Calculated defect formation energy and maximum shift of a host atom are given for 7 silicon vacancies in crystals that contain carbon, using MACE-MPA-0+D3(BJ) as implemented in MACE.

| crystal | crystal structure | defect | defect formation energy (eV) | max. shift of a host atom (Å) |
|---|---|---|---|---|
| Si6GeC5 | P31m | Si vacancy (site 1 of 3), cell of 35 atoms | 1.324 | 1.7 |
| Si2SnC3 | P3m1 | Si vacancy (site 2 of 2), cell of 23 atoms | 5.587 | 0.2 |
| Si2CO6 | C2 | Si vacancy, cell of 35 atoms | 14.365 | 0.4 |
| Si5SnC6 | P3m1 | Si vacancy (site 1 of 5), cell of 47 atoms | 5.958 | 0.1 |
| Si4SnC5 | P3m1 | Si vacancy (site 2 of 4), cell of 29 atoms | 5.751 | 0.3 |
| SiC | P6_3mc | Si vacancy (site 3 of 3), cell of 47 atoms | 6.495 | 0.2 |
| GeSiC2 | R3m | Si vacancy, cell of 27 atoms | 2.942 | 0.2 |

In this set, defect formation energy and maximum shift of a host atom appear unrelated. With 14.365 eV, the defect formation energy of the Si vacancy in Si2CO6 is the highest in the set. At the other end, the Si vacancy in Si6GeC5 has 1.324 eV.